# A table of volumes per atom for crystals of space group I-4m2 that contain arsenic

The table below lists the volumes per atom of 16 crystals of space group I-4m2 that contain arsenic, calculated with PBEsol in VASP 6.6.1. Mean atomic masses were taken from the formulas, not from the calculations.

| crystal | volume per atom (Å³) | mean atomic mass (u) |
|---|---|---|
| GaInSbAs | 28.42 | 95.3 |
| AlSb2As3 | 27.97 | 82.5 |
| Y2AsPSe8 | 27.69 | 76.3 |
| Bi2AsSeCl | 26.96 | 121.5 |
| Al3In2As5 | 24.88 | 68.5 |
| Al3Ga2In2As7 | 24.26 | 69.6 |
| Al7SbAs6 | 23.78 | 54.3 |
| Y2AsPS8 | 23.52 | 45.0 |
| Al5SbAs2P2 | 23.04 | 46.8 |
| Al6GaAs7 | 22.90 | 54.0 |
| Al2Ga3As5 | 22.79 | 63.8 |
| In2BAs3 | 22.71 | 77.5 |
| Ga2AgAsS2 | 21.62 | 64.4 |
| SrTiNiAs2 | 19.62 | 68.8 |
| Y2AsPO8 | 12.50 | 34.3 |
| LuScAs2O8 | 12.16 | 41.5 |

In most cases a crystal with a larger volume per atom than another also has a higher mean atomic mass. Not every pair follows this. For Y2AsPS8 and SrTiNiAs2 the volume per atom is 23.52 Å³ and 19.62 Å³, and the mean atomic mass is 45.0 u and 68.8 u, so Y2AsPS8 has the larger volume per atom but the lower mean atomic mass. Start with the extremes: the volume per atom is largest for GaInSbAs, at 28.42 Å³, and smallest for LuScAs2O8, at 12.16 Å³.